### Calculated density of states near the Fermi level, mean nearest-neighbour distance, density and formation energy for crystals of two elements

The table lists density of states near the Fermi level, mean nearest-neighbour distance, density and formation energy for 8 crystals of two elements. All values were calculated at the r2SCAN level with VASP.

```
crystal     structure  DOS within 0.2 eV of the Fermi level (states/eV per atom)  mean nearest-neighbour distance (Å)  density (g/cm³)  formation energy (eV/atom)
CuSe        rock salt                                                       0.51                                2.552             7.12                       −0.12
ZrAl3          I4/mmm                                                       0.25                                2.828             4.16                       −0.53
TaGe      zinc blende                                                       0.68                                2.521             8.54                        0.98
NbGe2          P6_222                                                       0.41                                2.668             8.17                       −0.34
TiV2      cubic Laves                                                       2.71                                2.652             5.57                        0.11
Hg2Ge    antifluorite                                                       0.36                                2.884            10.65                        0.27
Cd3P2           P-3m1                                                       0.11                                2.682             6.16                       −0.04
V3Sb            Pm-3n                                                       0.53                                2.527             7.71                       −0.27
```

Of all entries, TiV2 has the highest density of states near the Fermi level, 2.71 states/eV per atom. Cd3P2 has the lowest one, 0.11 states/eV per atom. The density of states near the Fermi level and the mean nearest-neighbour distance tend to move in opposite directions. TiV2 and V3Sb go against this tendency. TiV2 has the higher density of states near the Fermi level (2.71 states/eV per atom against 0.53 states/eV per atom), but its mean nearest-neighbour distance is larger (2.652 Å against 2.527 Å). Hg2Ge and Cd3P2 are another exception. Hg2Ge has the higher density of states near the Fermi level, with 0.36 states/eV per atom against 0.11 states/eV per atom. Yet its mean nearest-neighbour distance is larger, with 2.884 Å against 2.682 Å.